The table below lists net spin moment per atom, formation energy and density for 8 crystals of space group P3m1. All values were calculated with r2SCAN in VASP.

\begin{tabular}{lrrr}
\hline
crystal & net moment per atom (μB) & formation energy (eV/atom) & density (g/cm³) \\
\hline
In3Co3Ni2Pd4 & 0.531 & -0.130 & 9.97 \\
Co5Ni2Si2Ge2 & 0.344 & -0.191 & 7.93 \\
HfTi4CrN6 & 0.170 & -1.760 & 7.16 \\
CoNi2Ir3Si3 & 0.248 & -0.229 & 11.30 \\
NiPt2Rh & 0.720 & 0.011 & 16.19 \\
CoRuMo2 & 0.338 & 0.262 & 10.34 \\
FeNiPt2 & 1.053 & -0.090 & 15.37 \\
CoPtMo2 & 0.378 & 0.127 & 12.72 \\
\hline
\end{tabular}

The trend is positive. Crystals whose density is higher usually show a larger net spin moment per atom. The trend fails for CoNi2Ir3Si3 and In3Co3Ni2Pd4. Of the two, CoNi2Ir3Si3 has the higher density, at 11.30 g/cm³ against 9.97 g/cm³. Yet its net spin moment per atom of 0.248 μB is smaller than the 0.531 μB of In3Co3Ni2Pd4. Grouped by whether they contain platinum: mean net spin moment per atom is 0.717 μB for the 3 that do and 0.326 μB for those that do not.